Electron affinity and ionisation energy for a set of films that contain ruthenium

For 6 films that contain ruthenium, the electron affinity and ionisation energy were calculated with PBE using CP2K 2026.2 and are given below. Prior to these calculations, the structures were relaxed with PBEsol.

```json
[
  {"crystal": "RuWO4(100)", "crystal structure": "P-42_1m", "film": "4.8 Å", "electron affinity (eV)": 4.922, "ionisation energy (eV)": 5.1},
  {"crystal": "GaRu2P(100)", "crystal structure": "P2_1", "film": "4.7 Å", "electron affinity (eV)": 4.608, "ionisation energy (eV)": 4.7},
  {"crystal": "RuTe2(010)", "crystal structure": "Pnnm", "film": "12.8 Å", "electron affinity (eV)": 4.550, "ionisation energy (eV)": 4.6},
  {"crystal": "PdRuSi2(001)", "crystal structure": "P2_1", "film": "4.7 Å", "electron affinity (eV)": 4.755, "ionisation energy (eV)": 4.9},
  {"crystal": "PdRuGe2(100)", "crystal structure": "P2_1", "film": "4.8 Å", "electron affinity (eV)": 4.562, "ionisation energy (eV)": 4.7},
  {"crystal": "CoNiCuRu(100)", "crystal structure": "I-4m2", "film": "3.6 Å", "electron affinity (eV)": 4.739, "ionisation energy (eV)": 4.8}
]
```

The largest electron affinity in the table is found for RuWO4(100) (4.922 eV), the smallest for RuTe2(010) (4.550 eV). In most cases, the ionisation energy is higher where the electron affinity is larger.